We computed electron mean free path at 300 K, elastic constant C44, basal-plane phonon-limited resistivity at 300 K and longitudinal speed of sound with PBEsol in the unnamed plane-wave code for 15 crystals that contain zirconium, and the table gives the results.

| crystal | electron mean free path at 300 K (nm) | C44 (GPa) | basal-plane phonon-limited resistivity at 300 K (μΩ cm) | longitudinal speed of sound (km/s) |
|---|---|---|---|---|
| ZrInNi2 (P6_3/mmc) | 6 | 53.64 | 17.8 | 5.193 |
| ZrTaSi2 (R-3m) | 3 | 111.84 | 46.5 | 5.370 |
| ZrHf3Al2C2 (P3m1) | 12 | 105.17 | 11.8 | 5.653 |
| Zr3C (R-3c) | 2 | 57.09 | 85.0 | 5.759 |
| Zr3Ti3SiGe2 (P-62m) | 6 | 104.93 | 79.4 | 6.407 |
| LuZrN2 (R-3m) | 9 | 182.92 | 12.2 | 6.774 |
| ZrHf2TiN4 (I-4m2) | 4 | 132.39 | 17.0 | 6.988 |
| ZrHf2TiN4 (I4/mmm) | 4 | 131.01 | 18.1 | 6.990 |
| ZrHfCN (P4/mmm) | 10 | 172.50 | 13.1 | 7.138 |
| Zr2HfN3 (I4/mmm) | 6 | 123.68 | 11.7 | 7.180 |
| Zr3HfN4 (P-6m2) | 9 | 132.31 | 27.6 | 7.354 |
| Zr2HfTiN4 (P4/mmm) | 4 | 129.30 | 17.0 | 7.636 |
| ZrHfTi2N4 (P4/mmm) | 3 | 144.33 | 20.9 | 7.949 |
| Zr3C2N (P-3m1) | 14 | 192.44 | 10.3 | 8.414 |
| ZrTiC2 (P4/mmm) | 14 | 161.99 | 20.9 | 8.962 |

The longitudinal speed of sound and the elastic constant C44 move in the same direction for most of these crystals, with a higher longitudinal speed of sound generally meaning a higher elastic constant C44. The tendency does not hold for Zr2HfTiN4 compared with LuZrN2. Although the longitudinal speed of sound of Zr2HfTiN4 is higher, at 7.636 km/s against 6.774 km/s, its elastic constant C44 of 129.30 GPa is lower than the 182.92 GPa of LuZrN2.

Calculations of this kind don't tell us whether all of these crystals can be made. Some of them exist only on paper.